This brief covers 14 point defects in crystals that contain silicon. The maximum atomic spin moment, distance to the site's neighbours, maximum gap near the Fermi level and change in volume per atom in the table come from my PBEsol calculations in the unnamed plane-wave code.

```
crystal,crystal structure,defect,max. spin moment of an atom (μB),mean distance to neighbours (Å),max. gap near the Fermi level (eV),change in volume (%)
Mg2HfSiO6,R3,"Ga-doped, cell of 40 atoms",0.08,2.02,4.694,-1.044
TiSi2O6,C2,"Ga-doped, cell of 36 atoms",0.11,1.82,4.176,-0.917
SiGeO4,C2,12.5% Al,0.17,1.74,3.781,1.835
ZrSiO4,I4_1/a,3.12% N,0.48,1.73,2.901,0.421
MgSiN2,Pna2_1,"V-doped, cell of 32 atoms",0.75,1.86,2.486,1.625
SiO2,I-42d,6.25% Fe,2.88,1.77,2.267,0.138
SiN2,Pa-3,"Co-doped, cell of 48 atoms",0.64,1.91,2.252,0.290
Si5GeN8,I-4,20% In,0.11,2.04,2.135,9.967
ZnSiN2,Pna2_1,"Sb-doped, cell of 32 atoms",0.17,2.06,2.034,4.060
In2Si2O7,C2/m,"Pb-doped, cell of 33 atoms",0.19,2.35,1.951,1.903
ZnSi2SnO7,C2,"Sb-doped, cell of 33 atoms",0.14,2.00,1.922,3.683
SnSiO4,I-4,"Bi-doped, cell of 30 atoms",0.16,2.10,1.855,6.375
SiSnSe2S2,C2,"Bi-doped, +3% biaxial strain in the (001) plane, cell of 30 atoms",0.15,2.66,0.947,1.858
TiNi4SiO8,F-43m,"Bi-doped, cell of 28 atoms",1.51,2.30,0.641,6.758
```

Of all entries, Ga-doped Mg2HfSiO6 shows the largest maximum gap near the Fermi level, 4.694 eV. At the other end is Bi-doped TiNi4SiO8, with 0.641 eV. As a rule, the change in volume per atom is smaller where the maximum gap near the Fermi level is larger, with some exceptions. Si5GeN8 with 20% In and Bi-doped SiSnSe2S2 do not fit the tendency. With 2.135 eV against 0.947 eV, Si5GeN8 with 20% In has the larger maximum gap near the Fermi level, while its change in volume per atom of 9.967 % is larger than the 1.858 % of Bi-doped SiSnSe2S2. The tendency also fails for SiGeO4 with 12.5% Al and SiO2 with 6.25% Fe. I get 3.781 eV and 2.267 eV for the maximum gap near the Fermi level, so SiGeO4 with 12.5% Al has the larger maximum gap near the Fermi level, but I get 1.835 % and 0.138 % for the change in volume per atom, so its change in volume per atom is larger. Mean maximum gap near the Fermi level: 1.575 eV for the 3 crystals that contain tin, 2.665 eV for all others.